Using MACE and MACE-MPA-0, the change in volume per atom and distance to the site's neighbours were calculated for 13 point defects in crystals that contain thorium, as listed in the table below.

```
crystal    crystal structure                                                             defect  change in volume (%)  mean distance to neighbours (Å)
Th3Y              Cu3Au type                                         La-doped, cell of 32 atoms                 0.377                             3.61
Th2BrN2Cl             P2_1/m                                         Se-doped, cell of 24 atoms                -1.092                             3.57
Th3In5                  Cmcm                                         Pb-doped, cell of 32 atoms                 0.363                             3.31
ThGe2                   Cmmm                                                             10% Ba                 2.088                             3.28
Th3Tl5                  Cmcm                                         Au-doped, cell of 32 atoms                -0.728                             3.26
ThIr2            cubic Laves                                         Ta-doped, cell of 24 atoms                -1.803                             3.15
ThSiS                 I4/mmm                                         Ge-doped, cell of 30 atoms                 0.356                             2.94
ThAlRh                 P-62m                                                           11.1% Zn                -0.205                             2.84
ThN                rock salt                                         Br-doped, cell of 32 atoms                 2.680                             2.80
ThAl8Pd4              I4/mmm                                                             25% Zn                 1.008                             2.73
ThRu2               I4_1/amd  Co-doped, +1% biaxial strain in the (001) plane, cell of 24 atoms                -0.813                             2.63
ThCu2                 P6/mmm                                                           4.17% Co                -0.515                             2.57
Th3B2C3                 P2/m                                         Ga-doped, cell of 32 atoms                 1.414                             1.92
```

The distance to the site's neighbours does not follow the change in volume per atom in any clear way here. Of all the crystals listed, Br-doped ThN comes out with the largest change in volume per atom (2.680 %), while Ta-doped ThIr2 has the smallest (-1.803 %).